## Crystals of space group I4/mcm that contain platinum, with formation energy, density and lattice parameter a

Calculated formation energy, density and lattice parameter a are tabulated for 6 crystals of space group I4/mcm that contain platinum. Calculations were done with r2SCAN in the unnamed code. Mean atomic masses are taken from the formulas, not from the calculations.

| crystal | mean atomic mass (u) | formation energy (eV/atom) | density (g/cm³) | a (Å) |
|---|---|---|---|---|
| GaPt3 | 163.74 | −0.477 | 18.159 | 5.4971 |
| Pt3Ge | 164.47 | −0.308 | 17.880 | 5.5320 |
| AlPt3 | 153.06 | −0.734 | 17.227 | 5.4713 |
| Al2Pt | 83.01 | −0.714 | 8.585 | 6.0377 |
| Mg2Pt | 81.23 | −0.742 | 7.194 | 6.3133 |
| Al5Pt | 55.00 | −0.456 | 5.436 | 6.3668 |

- At 6.3668 Å, the lattice parameter a of Al5Pt is the largest in the table. The smallest is that of AlPt3, at 5.4713 Å.
- A tendency is seen: as the density rises, the lattice parameter a mostly falls.
- Against this trend, the lattice parameter a of GaPt3 (5.4971 Å) is larger than that of AlPt3 (5.4713 Å), even though the density of GaPt3 (18.159 g/cm³) is higher than that of AlPt3 (17.227 g/cm³).